The table below gives the shear modulus and minimum optical phonon frequency for 10 crystals of space group R3m. All values were obtained from PBE calculations carried out in VASP.

```json
[
  {"crystal": "Zn3Cd2Te3Se2", "shear modulus (GPa)": 18.24, "min. optical phonon at Γ (cm⁻¹)": 22.6},
  {"crystal": "Cd4HgS5", "shear modulus (GPa)": 16.95, "min. optical phonon at Γ (cm⁻¹)": 22.8},
  {"crystal": "MgCd4Se5", "shear modulus (GPa)": 15.19, "min. optical phonon at Γ (cm⁻¹)": 24.1},
  {"crystal": "Cu3AuSO", "shear modulus (GPa)": 4.38, "min. optical phonon at Γ (cm⁻¹)": 27.7},
  {"crystal": "HfZnP2", "shear modulus (GPa)": 15.38, "min. optical phonon at Γ (cm⁻¹)": 46.4},
  {"crystal": "Al4P3N", "shear modulus (GPa)": 43.92, "min. optical phonon at Γ (cm⁻¹)": 83.6},
  {"crystal": "GeTe", "shear modulus (GPa)": 23.89, "min. optical phonon at Γ (cm⁻¹)": 92.0},
  {"crystal": "SrCaNCl", "shear modulus (GPa)": 32.10, "min. optical phonon at Γ (cm⁻¹)": 105.6},
  {"crystal": "YSc2AlN4", "shear modulus (GPa)": 121.37, "min. optical phonon at Γ (cm⁻¹)": 116.7},
  {"crystal": "InBPN", "shear modulus (GPa)": 73.21, "min. optical phonon at Γ (cm⁻¹)": 141.6}
]
```

The highest shear modulus in the table belongs to YSc2AlN4 (121.37 GPa) and the lowest shear modulus to Cu3AuSO (4.38 GPa). The minimum optical phonon frequency and the shear modulus are positively correlated: where the minimum optical phonon frequency is higher, the shear modulus is usually higher too. Comparing Cu3AuSO and Zn3Cd2Te3Se2 shows a deviation from this behaviour, since Cu3AuSO combines a higher minimum optical phonon frequency (27.7 cm⁻¹ against 22.6 cm⁻¹) with a shear modulus that is lower (4.38 GPa against 18.24 GPa). Separating the 4 crystals that contain nitrogen from the rest gives mean values of the shear modulus of 67.65 GPa and 15.67 GPa, respectively.